# Calculated values of minimum direct gaps for crystals of space group I4_1/amd that contain oxygen

The table lists the minimum direct gaps of 10 crystals of space group I4_1/amd that contain oxygen, calculated with PBEsol in VASP 6.6.1. The geometries entering these calculations had been relaxed with PBE. No calculation enters the mean atomic mass, which is fixed by the chemical formula.

```
crystal	minimum direct gap (eV)	mean atomic mass (u)
HfSiO4	5.516	45
HfO2	4.523	70
LaVO4	2.978	42
LuVO4	2.834	48
BiVO4	2.607	54
NbBO4	2.567	28
TiO2	2.363	27
SnSiO4	1.881	35
SrCu2O2	1.693	49
CeO2	1.679	57
```

Of the crystals in the table, HfSiO4 has the largest minimum direct gap (5.516 eV) and CeO2 the smallest minimum direct gap (1.679 eV). Ordering the crystals by mean atomic mass does not produce a recognizable trend in the minimum direct gap.